# Table of elastic constant C11, shear modulus and effective electron mass for crystals of two elements

Using the unnamed code at the r2SCAN level, the elastic constant C11, shear modulus and effective electron mass were obtained for 10 crystals of two elements. They are listed below.

\begin{tabular}{lrrrr}
\hline
crystal & structure & C11 (GPa) & shear modulus (GPa) & electron mass (mₑ) \\
\hline
SiO2 & P4\_12\_12 & 57.35 & 42 & 0.5 \\
AlN & zinc blende & 307.79 & 132 & 0.4 \\
TlCl & rock salt & 47.78 & 7 & 0.4 \\
Mg2C & antifluorite & 300.16 & 89 & 0.3 \\
ZnS & P6\_3mc & 129.33 & 36 & 0.2 \\
ZnO & P6\_3mc & 209.62 & 41 & 0.2 \\
PbTe & rock salt & 114.14 & 26 & 0.2 \\
Sn3N4 & P31c & 193.49 & 48 & 0.1 \\
Sn3N4 & P6\_3/m & 165.54 & 38 & 0.1 \\
Sn3N4 & I-43d & 121.02 & 49 & 0.1 \\
\hline
\end{tabular}

AlN has the highest shear modulus in the table (132 GPa) and TlCl the lowest (7 GPa). Crystals with a higher elastic constant C11 mostly have a higher shear modulus as well.

Compare ZnS with SiO2: the elastic constant C11 is 129.33 GPa and 57.35 GPa respectively, so ZnS has the higher elastic constant C11, yet its shear modulus is lower (36 GPa against 42 GPa). ZnO and Sn3N4 (I-43d) are a further exception. ZnO has the higher elastic constant C11 (209.62 GPa against 121.02 GPa), yet its shear modulus of 41 GPa is lower than that of Sn3N4 (I-43d), which is 49 GPa.